**Defect formation energy and maximum shift of a host atom of hydrogen interstitials in crystals that contain arsenic: calculated values**

The table lists the defect formation energy and maximum shift of a host atom of 10 hydrogen interstitials in crystals that contain arsenic, calculated with MACE-MPA-0 in MACE 0.3.16.

```
crystal      crystal structure                                                                        defect  defect formation energy (eV)  max. shift of a host atom (Å)
Ga3Sb2As                  Imm2                                              H interstitial, cell of 31 atoms                           0.9                          0.567
B3SbAsP                   P3m1                                              H interstitial, cell of 25 atoms                           0.7                          0.172
Al3Sb2As                 P-4m2                                              H interstitial, cell of 25 atoms                           1.1                          0.585
In6As5P                   P3m1                                              H interstitial, cell of 37 atoms                           1.3                          0.715
InAs               zinc blende                                              H interstitial, cell of 33 atoms                           1.2                          0.692
Al3Ga3SbAs5                 Cm                                              H interstitial, cell of 25 atoms                           1.1                          0.541
Ga6AsP5                   P3m1                                              H interstitial, cell of 49 atoms                           1.2                          0.688
Ga2InSbAs2                P3m1                                              H interstitial, cell of 25 atoms                           0.9                          0.545
Al4Ga4As3P5                 Cm                                              H interstitial, cell of 33 atoms                           1.2                          0.485
Ga2AsP                      Cm  H interstitial, −0.75% biaxial strain in the (11-20) plane, cell of 37 atoms                           1.1                          0.669
```

The calculations placed the H interstitial in In6As5P at the top of the range in maximum shift of a host atom, with 0.715 Å, and the H interstitial in B3SbAsP at the bottom, with 0.172 Å. Crystals with a higher defect formation energy mostly showed a larger maximum shift of a host atom as well. The comparison of the H interstitial in Al4Ga4As3P5 with the H interstitial in Ga3Sb2As ran counter to this: a defect formation energy of 1.2 eV against 0.9 eV came with a maximum shift of a host atom of 0.485 Å against 0.567 Å, so the maximum shift of a host atom of the H interstitial in Al4Ga4As3P5 was smaller. A mean maximum shift of a host atom of 0.482 Å was found for the 5 crystals that contain antimony, and one of 0.650 Å for the rest.